The table lists 13 crystals of three elements with their shear modulus and bulk modulus. We calculated these values with PBEsol, using the unnamed code.

| crystal | structure | shear modulus (GPa) | bulk modulus (GPa) |
|---|---|---|---|
| Mg3ZnSe4 | P-43m | 17 | 51 |
| InCuAu2 | P-6m2 | 18 | 121 |
| GaIn2As3 | P3m1 | 30 | 59 |
| In3NiCu | P3m1 | 42 | 97 |
| MgCu3O4 | P4/mmm | 57 | 189 |
| ThSeO | P4/nmm | 67 | 131 |
| AlCu2Ru | P-3m1 | 74 | 181 |
| Al3Co4Si | R3 | 95 | 192 |
| Fe2CoPt5 | I4/mmm | 112 | 249 |
| TiNbSi4 | F222 | 130 | 169 |
| V3MoC2 | P-3m1 | 140 | 247 |
| Ti3AlN4 | R-3m | 197 | 286 |
| TiMoN2 | C2/m | 220 | 335 |

In most cases, the crystals with a higher bulk modulus also have a higher shear modulus. MgCu3O4 and TiNbSi4 form an exception. MgCu3O4 leads in bulk modulus, with 189 GPa against 169 GPa. Its shear modulus is lower nonetheless, with 57 GPa against 130 GPa. The bulk modulus reaches its maximum of 335 GPa for TiMoN2. Its minimum, 51 GPa, belongs to Mg3ZnSe4.